The following table summarises the density of states near the Fermi level and work function obtained so far for 11 films that contain mercury. Every value comes from a calculation with PBEsol, run in GPAW.

| crystal | crystal structure | film | DOS within 0.2 eV of the Fermi level (states/eV per atom) | work function (eV) |
|---|---|---|---|---|
| La3Cu4Hg2(11-20) | – | 8 Å, Cu at the surface | 1.00 | 3.272 |
| CaHg(110) | – | 10 Å, Hg at the surface | 0.75 | 3.287 |
| Ca2MgHg(110) | – | 10 Å, Mg at the surface | 0.80 | 3.292 |
| Mg2HgPbS4(110) | – | 11 Å, Pb at the surface | 0.08 | 3.778 |
| Y3CdHg2Pt3(110) | – | 8 Å, Hg at the surface | 0.64 | 3.894 |
| Li4Cd2AgHg(110) | – | 9 Å, Hg at the surface | 0.42 | 3.910 |
| LaHg2(11-20) | P6/mmm | 12.5 Å | 0.88 | 3.917 |
| In2HgTe3(110) | – | 13 Å, Hg at the surface | 0.30 | 4.559 |
| MgHgS2(110) | P4/mmm | 5.3 Å | 0.18 | 4.886 |
| LiZn2HgP2(110) | – | 8 Å, Hg at the surface | 0.37 | 4.904 |
| Mg2BeHgS4(110) | – | 11 Å, Be at the surface | 0.05 | 5.153 |

The largest work function in the table belongs to Mg2BeHgS4(110) (5.153 eV), and the smallest to La3Cu4Hg2(11-20) (3.272 eV). There is a general tendency for the density of states near the Fermi level to be lower where the work function is larger, even if not every crystal follows it. The comparison between LaHg2(11-20) and Mg2HgPbS4(110) runs the other way. Although the work function of LaHg2(11-20) is larger, at 3.917 eV against 3.778 eV, its density of states near the Fermi level is higher, at 0.88 states/eV per atom against 0.08 states/eV per atom. Taking the mean work function separately, we obtain 4.606 eV for the 3 crystals that contain sulfur and 3.879 eV for all others. Li4Cd2AgHg(110) and LaHg2(11-20) have almost the same work function (3.910 eV and 3.917 eV), yet their density of states near the Fermi level differs clearly, at 0.42 states/eV per atom and 0.88 states/eV per atom.